## Calculated electron affinity and band gap for sheets that contain tellurium

We calculated electron affinity and band gap for 20 sheets that contain tellurium. All values come from r2SCAN calculations carried out in VASP. All crystals were first relaxed with PBE+D3(BJ), and the calculations were then performed on the relaxed structures.

| crystal | form | electron affinity (eV) | band gap (eV) |
|---|---|---|---|
| TeO2 | single layer | 3.317 | 2.92 |
| WMoTeSe3 | 2 layers | 3.639 | 1.00 |
| MnBiSbTe4 | 2 layers | 3.938 | 0.56 |
| MnBi2Te4 | 2 layers | 3.941 | 0.77 |
| Ga4Te2SeS | single layer | 3.992 | 1.78 |
| InTe | 2 layers | 4.053 | 1.23 |
| In2Te5 | 2 layers | 4.054 | 1.12 |
| Sb2Te3 | turned 180°, Te over Te | 4.084 | 0.76 |
| Ga4TeSe3 | 2 layers | 4.114 | 1.56 |
| BiSb3Te6 | 2 layers | 4.216 | 0.57 |
| Sb4Te5Se | 2 layers | 4.268 | 0.52 |
| PtTe2 | turned 180°, Te over Te | 4.297 | 0.44 |
| Bi2Te3 | 2 layers | 4.301 | 0.79 |
| Bi2Sb4Te6Se3 | 2 layers | 4.344 | 0.63 |
| Bi2Te2Se | turned 180°, Te over Te | 4.400 | 0.98 |
| CrGeTe3 | 2 layers | 4.560 | 0.53 |
| BiSb3Te2Se4 | single layer | 4.565 | 1.16 |
| Bi2TeSe2 | 2 layers | 4.725 | 0.99 |
| Sc2Te3 | 3 layers | 4.918 | 0.56 |
| CdMoTeO6 | 2 layers | 4.993 | 3.40 |

No clear connection between electron affinity and band gap can be seen among these crystals.